For 12 point defects in crystals that contain zinc, the maximum gap near the Fermi level and outward shift of the neighbours listed here were calculated with r2SCAN, using VASP 6.6.1.

\begin{tabular}{lrrrr}
\hline
crystal & crystal structure & defect & max. gap near the Fermi level (eV) & mean outward shift of neighbours (Å) \\
\hline
MgZn2O3 & R3 & O vacancy (site 3 of 4), cell of 23 atoms & 2.03 & -0.204 \\
ZnHgS2 & R3m & Zn-on-Hg antisite, cell of 28 atoms & 0.94 & -0.186 \\
Zn2BeCd3S6 & P3m1 & Zn-on-Cd antisite (site 2 of 3), cell of 36 atoms & 1.96 & -0.172 \\
ZnCd5Te3Se3 & Cm & Cd vacancy (site 1 of 5), cell of 35 atoms & 1.08 & -0.171 \\
Zn2Hg2SeS3 & P3m1 & S vacancy (next to 1 Hg and 3 Zn), cell of 31 atoms & 0.51 & -0.149 \\
RbZn4As3 & P4/mmm & Zn vacancy, cell of 31 atoms & 0.35 & -0.091 \\
Zn2HgSeS2 & P3m1 & Zn vacancy (site 1 of 4), cell of 35 atoms & 0.65 & -0.072 \\
Ba2ZnWO6 & Fm-3m & W-on-Zn antisite, cell of 40 atoms & 2.08 & -0.059 \\
MgZn2CdO4 & R3m & O vacancy (next to 1 Cd and 3 Mg), cell of 31 atoms & 1.47 & -0.043 \\
Zn4Te2SeS & P-42m & Se vacancy, cell of 31 atoms & 1.92 & 0.004 \\
Mg3Zn5O8 & Imm2 & Zn-on-Mg antisite (site 2 of 3), cell of 32 atoms & 1.97 & 0.017 \\
MgZn5O6 & C222 & Zn vacancy (site 2 of 3), cell of 23 atoms & 1.46 & 0.220 \\
\hline
\end{tabular}

Here the outward shift of the neighbours and the maximum gap near the Fermi level appear to vary independently of each other. With 2.08 eV, the W-on-Zn antisite in Ba2ZnWO6 has the largest maximum gap near the Fermi level in the table, and the Zn vacancy in RbZn4As3 has the smallest, at 0.35 eV. Despite almost equal outward shifts of the neighbours, -0.172 Å for the Zn-on-Cd antisite in Zn2BeCd3S6 and -0.171 Å for the Cd vacancy in ZnCd5Te3Se3, the two differ clearly in maximum gap near the Fermi level: 1.96 eV against 1.08 eV.